The following table gives calculated surface energy and mean nearest-neighbour distance for 10 films with (11-20) faces. The calculations used SevenNet-l3i5 as implemented in SevenNet.

```
crystal,crystal structure,film,surface energy (J/m²),mean nearest-neighbour distance (Å)
K2Ba3Sr3(11-20),R3m,3.5 Å,0.1,4.109
In2SbP(11-20),R-3m,6.0 Å,0.4,2.733
BaPtSb(11-20),P-6m2,9.1 Å,0.5,2.844
AlInAsP(11-20),R3m,8.2 Å,0.5,2.449
CdGeN2(11-20),R3m,6.7 Å,0.6,1.918
CuAuSn2(11-20),P-3m1,6.3 Å,0.6,2.685
SrAlGe(11-20),P-6m2,12.9 Å,0.6,2.781
BaGaCu2(11-20),R-3m,8.7 Å,0.6,2.671
MgZnO2(11-20),R3m,4.9 Å,1.1,1.916
CoCu(11-20),WC type,8.6 Å,1.9,2.395
```

Among the crystals listed, CoCu(11-20) has the highest surface energy, at 1.9 J/m², and K2Ba3Sr3(11-20) the lowest surface energy, at 0.1 J/m². On the whole, the mean nearest-neighbour distance falls as the surface energy rises, though the trend admits exceptions. SrAlGe(11-20) has a higher surface energy than AlInAsP(11-20) (0.6 J/m² against 0.5 J/m²), yet its mean nearest-neighbour distance is larger, at 2.781 Å against 2.449 Å. The mean surface energy is 1.0 J/m² for the 3 crystals that contain copper and 0.5 J/m² for all other crystals in the table.